# Computed elastic constant C44, shear modulus and lattice parameter a of crystals with the zinc-blende structure

This table gives computed elastic constant C44, shear modulus and lattice parameter a for 13 crystals with the zinc-blende structure. The calculations used SevenNet-l3i5 as implemented in SevenNet.

| crystal | C44 (GPa) | shear modulus (GPa) | a (Å) |
|---|---|---|---|
| SiC | 176.0 | 124.8 | 4.38 |
| GaN | 132.5 | 89.3 | 4.55 |
| SnC | 92.8 | 66.0 | 5.09 |
| BP | 68.6 | 54.5 | 4.55 |
| AlP | 57.2 | 41.5 | 5.50 |
| GaP | 49.1 | 38.3 | 5.51 |
| InP | 42.4 | 37.6 | 5.95 |
| GaAs | 36.4 | 29.2 | 5.75 |
| InAs | 25.6 | 21.3 | 6.19 |
| ZnSe | 30.1 | 20.8 | 5.74 |
| CdS | 22.0 | 15.3 | 5.94 |
| InSb | 14.6 | 11.9 | 6.64 |
| CdTe | 16.6 | 11.6 | 6.63 |

InSb has the largest lattice parameter a in the table, at 6.64 Å. SiC has the smallest, at 4.38 Å. A higher elastic constant C44 usually goes with a smaller lattice parameter a in this set. An exception appears for InP and ZnSe. Their elastic constants C44 are 42.4 GPa and 30.1 GPa, so the elastic constant C44 of InP is higher. Their lattice parameters a are 5.95 Å and 5.74 Å, so the lattice parameter a of InP is larger.